The table holds densities of states near the Fermi level for 10 crystals that contain gold. The values come from PBEsol calculations run in GPAW 26.7.0. The crystal structures were relaxed beforehand with LDA. The mean atomic mass is not a calculated result. It follows from the formula.

| crystal | structure | mean atomic mass (u) | DOS within 0.2 eV of the Fermi level (states/eV per atom) |
|---|---|---|---|
| Ag2Au2PdSb | P-4m2 | 139.64 | 0.413 |
| Tl3CoAu | P3m1 | 173.81 | 0.408 |
| CuAuSb2 | Cmmm | 126.01 | 0.394 |
| AgAuSb2 | Cmmm | 137.09 | 0.389 |
| Ni2AuPtSi2 | P3m1 | 94.27 | 0.353 |
| InAu2As | Pmn2_1 | 145.92 | 0.351 |
| In3CoAu | P3m1 | 120.07 | 0.319 |
| LaGa3Au | I-4m2 | 109.01 | 0.259 |
| Ga3CoAu | P3m1 | 93.01 | 0.242 |
| Al3CoAu | P3m1 | 67.37 | 0.231 |

Of all entries, Ag2Au2PdSb has the highest density of states near the Fermi level, at 0.413 states/eV per atom, and Al3CoAu the lowest, at 0.231 states/eV per atom. As a rule, a higher mean atomic mass goes with a higher density of states near the Fermi level, though not in every case. InAu2As goes against this: its mean atomic mass is higher than that of CuAuSb2 (145.92 u against 126.01 u), yet its density of states near the Fermi level is lower (0.351 states/eV per atom against 0.394 states/eV per atom). In the series Al3CoAu 0.231 states/eV per atom, Ga3CoAu 0.242 states/eV per atom, In3CoAu 0.319 states/eV per atom, Tl3CoAu 0.408 states/eV per atom, the density of states near the Fermi level increases at every step down the group.